### Crystals of space group C2/m that contain selenium and their formation energy, volume per atom and minimum direct gap

The table lists the formation energy, volume per atom and minimum direct gap of 11 crystals of space group C2/m that contain selenium, calculated with r2SCAN+D3(BJ) in VASP 6.6.1.

```
crystal,formation energy (eV/atom),volume per atom (Å³),minimum direct gap (eV)
Hf2TiSe6,-1.467,24.070,0.269
Hf3TiSe8,-1.489,24.295,0.334
GeSeS,-0.250,21.361,0.515
Bi2TeSe2,-0.388,31.084,0.577
HfPtSe4,-0.911,23.671,0.654
GeSnSe2S2,-0.340,23.293,0.769
Bi6Te3Se4S2,-0.345,30.275,1.160
NbSeSBr2,-1.072,24.727,1.230
SnSeS,-0.502,24.663,1.422
Sc6Te7Se2,-1.507,28.884,1.544
WSeS,-0.797,19.339,1.647
```

No consistent trend connects the minimum direct gap with the volume per atom in this table. Averaged over the 3 crystals that contain hafnium, the minimum direct gap is 0.419 eV, against 1.108 eV for the rest. Of all crystals listed, WSeS has the largest minimum direct gap (1.647 eV), while Hf2TiSe6 has the smallest minimum direct gap (0.269 eV).